**Values of maximum zone-centre phonon frequency without LO shift, Poisson's ratio and elastic constant C13 in crystals of space group I4_1/a**

For 6 crystals of space group I4_1/a, the table reports the maximum zone-centre phonon frequency without LO shift, Poisson's ratio and elastic constant C13 as calculated with MACE-MPA-0 in MACE.

| crystal | max. phonon at Γ, no LO shift (cm⁻¹) | Poisson's ratio | C13 (GPa) |
|---|---|---|---|
| Au2PbO4 | 567.32 | 0.2871 | 43.2 |
| K2Si2O5 | 1094.71 | 0.3261 | 50.0 |
| SrWS4 | 449.26 | 0.3283 | 30.9 |
| ScAsO4 | 754.67 | 0.3339 | 99.9 |
| CeAsO4 | 692.83 | 0.3363 | 85.5 |
| In4Au | 119.70 | 0.4027 | 32.8 |

Of all entries, K2Si2O5 has the highest maximum zone-centre phonon frequency without LO shift (1094.71 cm⁻¹) and In4Au the lowest maximum zone-centre phonon frequency without LO shift (119.70 cm⁻¹). A higher elastic constant C13 generally goes along with a higher maximum zone-centre phonon frequency without LO shift in this table, although the trend is not strict. One exception involves ScAsO4 and K2Si2O5. The elastic constant C13 of ScAsO4 (99.9 GPa) exceeds that of K2Si2O5 (50.0 GPa), while its maximum zone-centre phonon frequency without LO shift (754.67 cm⁻¹) is lower than that of K2Si2O5 (1094.71 cm⁻¹).